### Computed Poisson's ratio and longitudinal speed of sound for crystals that contain oxygen

For 9 crystals that contain oxygen, the table gives the Poisson's ratio and longitudinal speed of sound, all calculated in UPET 0.3.1 at the PET-OMat-S+D3(BJ) level.

```
crystal            Poisson's ratio  longitudinal speed of sound (km/s)
TiO2 (Fd-3m)                0.4152                               7.982
Ti2NbVO8 (Cm)               0.3486                               7.832
MgZnO2 (P3m1)               0.3426                               6.622
MgO (wurtzite)              0.3357                               7.760
Ca2TiMn2O8 (C2/m)           0.3084                               7.307
Li3NbO4 (Pnma)              0.3056                               5.322
HfVO4 (P2_1)                0.2597                               6.422
TiWO5 (C2)                  0.2532                               6.003
Li2TaSbO6 (R3)              0.2019                               6.676
```

In most cases, the crystals with a higher longitudinal speed of sound also show a higher Poisson's ratio. Compare Li2TaSbO6 with Li3NbO4. Although the longitudinal speed of sound of Li2TaSbO6 is higher (6.676 km/s against 5.322 km/s), its Poisson's ratio is lower, at 0.2019 against 0.3056.